Elastic constant C11, longitudinal speed of sound, elastic constant C44 and formation energy for a set of crystals that contain oxygen

Here we collect calculated elastic constant C11, longitudinal speed of sound, elastic constant C44 and formation energy for 8 crystals that contain oxygen. The calculations used SevenNet-0 and were run in SevenNet.

```
crystal             C11 (GPa)  longitudinal speed of sound (km/s)  C44 (GPa)  formation energy (eV/atom)
Sr4As2O (I4/mmm)         75.7                               3.908       14.1                     -1.6258
YbYAl2O6 (P-3m1)        187.8                               6.143       65.5                     -2.9742
AlInGeSnO6 (R3)         230.8                               5.540       33.2                     -1.7802
MgZnCdO3 (P3m1)         237.6                               6.041       45.1                     -1.6718
Mg2ZrGeO6 (R3)          270.8                               7.058       63.2                     -2.5854
Ba3Ti2SnO9 (P-3m1)      284.6                               6.688       90.1                     -2.8352
BaHf2PbO6 (P4/mmm)      306.0                               5.566       74.1                     -2.9976
TiO2 (Pa-3)             388.4                               8.945       89.0                     -2.9083
```

Crystals with a higher formation energy mostly have a lower elastic constant C44, though this is a tendency and not a strict rule. The trend does not hold for Ba3Ti2SnO9 and YbYAl2O6. The formation energy is -2.8352 eV/atom for Ba3Ti2SnO9 and -2.9742 eV/atom for YbYAl2O6, while the elastic constant C44 is 90.1 GPa and 65.5 GPa respectively, so the elastic constant C44 of Ba3Ti2SnO9 is higher.